### The distance to the site's neighbours, change in volume per atom and maximum gap near the Fermi level of point defects in crystals that contain indium

Below are calculated distance to the site's neighbours, change in volume per atom and maximum gap near the Fermi level for 12 point defects in crystals that contain indium. The calculations used r2SCAN+D3(BJ) and ran in the unnamed code.

\begin{tabular}{lrrrrr}
\hline
crystal & crystal structure & defect & mean distance to neighbours (Å) & change in volume (\%) & max. gap near the Fermi level (eV) \\
\hline
In4As3P & Cmm2 & 8.33\% Sn & 2.738 & 1.341 & 0.207 \\
AlIn5As6 & Cm & Se-doped, cell of 36 atoms & 2.683 & 1.052 & 0.390 \\
InSe & R3m & Mg-doped, cell of 28 atoms & 2.743 & -2.183 & 0.410 \\
InTe & R3m & As-doped, cell of 28 atoms & 2.615 & -2.307 & 0.509 \\
Ga3InTe2Se2 & P3m1 & Si-doped, cell of 32 atoms & 2.383 & -1.259 & 0.627 \\
AlIn3N4 & Pm & Zn-doped, cell of 32 atoms & 2.076 & 0.927 & 0.758 \\
Y2Sc2InN5 & C2/m & O-doped, cell of 30 atoms & 2.401 & -0.298 & 1.185 \\
ScAlGa2In2N6 & Cm & O-doped, cell of 36 atoms & 2.138 & 0.596 & 1.562 \\
Sc2GaIn2N5 & Cm & O-doped, cell of 30 atoms & 2.320 & 0.674 & 2.062 \\
GaInO3 & R3c & 12.5\% Zn & 2.083 & 0.727 & 2.275 \\
ScAlIn2O6 & P-6m2 & F-doped, cell of 30 atoms & 2.107 & 2.516 & 2.754 \\
In2Si2O7 & C2/m & Zr-doped, cell of 44 atoms & 2.112 & 1.073 & 3.643 \\
\hline
\end{tabular}

Mg-doped InSe has the largest distance to the site's neighbours in the table, at 2.743 Å. Zn-doped AlIn3N4 has the smallest, at 2.076 Å. As a rule, the maximum gap near the Fermi level goes down as the distance to the site's neighbours goes up. It is a tendency, not a law. The tendency does not hold for O-doped Sc2GaIn2N5 and Zn-doped AlIn3N4. With 2.320 Å against 2.076 Å, O-doped Sc2GaIn2N5 has the larger distance to the site's neighbours, but with 2.062 eV against 0.758 eV, its maximum gap near the Fermi level is larger. On average, the distance to the site's neighbours is 2.101 Å for the 3 crystals that contain oxygen, and 2.455 Å for the others. Similar distance to the site's neighbours does not mean similar maximum gap near the Fermi level. Zn-doped AlIn3N4 and GaInO3 with 12.5% Zn show this, with a distance to the site's neighbours of 2.076 Å and 2.083 Å but a maximum gap near the Fermi level of 0.758 eV and 2.275 eV.